**Computed density and formation energy of selected crystals that contain tin**

The table below lists the density and formation energy of 8 crystals that contain tin, calculated with PBE in SIESTA 5.4.2.

| crystal | structure | density (g/cm³) | formation energy (eV/atom) |
|---|---|---|---|
| AgAu2Sn | P-6m2 | 11.506 | 0.085 |
| Ni3Sn | P6_3/mmc | 9.279 | −0.130 |
| CaSnBi2O6 | R-3 | 7.084 | −1.691 |
| Ba2SrSn3O9 | P-3m1 | 6.518 | −2.258 |
| LiAgSn | P6_3/mmc | 6.362 | −0.213 |
| Al2SnPbO6 | P-3m1 | 6.163 | −1.983 |
| Zn2SnO3 | P3m1 | 5.722 | −1.330 |
| SiGe4Sn | P2_1 | 4.747 | 0.045 |

In this table there is no clear relation between the density and the formation energy. AgAu2Sn has the highest density in the table, at 11.506 g/cm³, whereas the lowest density belongs to SiGe4Sn, at 4.747 g/cm³.